## Computed values of maximum atomic spin moments for crystals that contain titanium

I used the unnamed code with r2SCAN to calculate the maximum atomic spin moments of 17 crystals that contain titanium. The table collects the results. I had relaxed the crystal structures with PBEsol before these calculations. The mean atomic mass in the table is not a calculated result. It follows from the formula.

| crystal | mean atomic mass (u) | max. spin moment of an atom (μB) |
|---|---|---|
| TiAlO3 (R3c) | 24.57 | 0.71 |
| TiVO4 (P-42_1m) | 27.13 | 0.81 |
| TiVO4 (Pmc2_1) | 27.13 | 0.78 |
| Ti3O5 (Cmcm) | 27.95 | 0.49 |
| Ca2TiMn2O8 (C2/m) | 28.15 | 2.46 |
| Ti2NbVO8 (P1) | 30.63 | 1.33 |
| TiCoO3 (R-3) | 30.96 | 2.51 |
| HfTiV2O8 (C222) | 38.02 | 0.85 |
| TiCr2S4 (C2/m) | 40.01 | 2.68 |
| HfTi2NbO8 (Cmm2) | 41.26 | 0.31 |
| TiMo3C4 (P-6m2) | 47.97 | 0.42 |
| Hf2TiVO8 (C222) | 48.65 | 0.83 |
| ZrTiCoSi2 (I-4m2) | 50.84 | 1.19 |
| TiTa2NbO8 (Imm2) | 52.56 | 0.54 |
| TiTa3O8 (P2/m) | 59.89 | 0.43 |
| TiNbCo8Mo2 (P3m1) | 67.01 | 1.76 |
| TiIn2 (P4/mmm) | 92.50 | 0.68 |

In this table the largest maximum atomic spin moment belongs to TiCr2S4, with 2.68 μB, and the smallest maximum atomic spin moment to HfTi2NbO8, with 0.31 μB. The maximum atomic spin moment and the mean atomic mass do not appear to be related in any clear way here. For the crystals that contain cobalt, 3 in all, the maximum atomic spin moment averages 1.82 μB, while the others average 0.95 μB. I cannot tell from these calculations whether every crystal listed here can be made. Some are known only on paper.